Effective hole mass, band gap and effective electron mass of crystals that contain strontium

We now look at 9 crystals that contain strontium. Their effective hole mass, band gap and effective electron mass, as given below, come from optB88-vdW calculations carried out in SIESTA. Before these calculations, the structures were relaxed with a different method, PBEsol. Unlike the other columns, the mean atomic mass needs no calculation of the crystal. The formula fixes it.

```
crystal     structure  hole mass (mₑ)  band gap (eV)  electron mass (mₑ)  mean atomic mass (u)
Sr6GaP5      P6_3/mcm             1.0          1.146               0.410                    63
Sr2ZrPbO6       Fm-3m             1.3          2.627               0.375                    57
Sr2ZrHfO6        I4/m             2.4          3.905               0.655                    54
Sr6GaAs5     P6_3/mcm             0.9          0.949               0.298                    81
BaSrZrTiO6       Pmmm             1.4          2.308               0.592                    46
BaSr2Sn3O9     P4/mmm             1.4          0.893               0.165                    54
BaSrZr2O6        Amm2             1.3          3.257               0.589                    50
Sr6GaN5      P6_3/mcm             2.1          0.479               0.346                    55
SrSi2            Pnma             0.3          0.515               0.350                    48
```

There is a general tendency for the band gap to be larger in crystals whose effective electron mass is larger. An exception appears with Sr6GaN5 and BaSr2Sn3O9. The band gap of Sr6GaN5 is smaller (0.479 eV, against 0.893 eV for BaSr2Sn3O9), even though Sr6GaN5 has the larger effective electron mass (0.346 mₑ, against 0.165 mₑ). We see the same kind of departure when comparing SrSi2 with Sr6GaAs5. Here SrSi2 has the larger effective electron mass, 0.350 mₑ as opposed to 0.298 mₑ, and yet its band gap (0.515 eV) is smaller than that of Sr6GaAs5 (0.949 eV). Among these crystals, Sr2ZrHfO6 has the largest band gap, at 3.905 eV, and Sr6GaN5 the smallest band gap, at 0.479 eV.